The following table gives the density and density of states near the Fermi level for 10 crystals of space group P4/mmm. The values are results of MS2 calculations run in GPAW.

<table>
<tr><th>crystal</th><th>density (g/cm³)</th><th>DOS within 0.2 eV of the Fermi level (states/eV per atom)</th></tr>
<tr><td>TaCu2Ru</td><td>12.687</td><td>0.555</td></tr>
<tr><td>NbCo2Ir</td><td>13.169</td><td>0.518</td></tr>
<tr><td>LiGa6Pd</td><td>6.162</td><td>0.271</td></tr>
<tr><td>Al2Rh</td><td>5.184</td><td>0.414</td></tr>
<tr><td>TaIr</td><td>19.919</td><td>0.715</td></tr>
<tr><td>TaPt</td><td>19.744</td><td>0.535</td></tr>
<tr><td>FePt</td><td>15.325</td><td>0.600</td></tr>
<tr><td>CrIr</td><td>15.924</td><td>0.767</td></tr>
<tr><td>CoPt</td><td>15.816</td><td>0.717</td></tr>
<tr><td>Al2Ir</td><td>8.062</td><td>0.326</td></tr>
</table>

Of all crystals listed, CrIr shows the highest density of states near the Fermi level (0.767 states/eV per atom). At the other end of the range stands LiGa6Pd, with 0.271 states/eV per atom. As a rule, though not without exceptions, a higher density of states near the Fermi level is accompanied by a higher density. Against this tendency, FePt has a higher density of states near the Fermi level than TaPt (0.600 states/eV per atom and 0.535 states/eV per atom) but a lower density (15.325 g/cm³ and 19.744 g/cm³).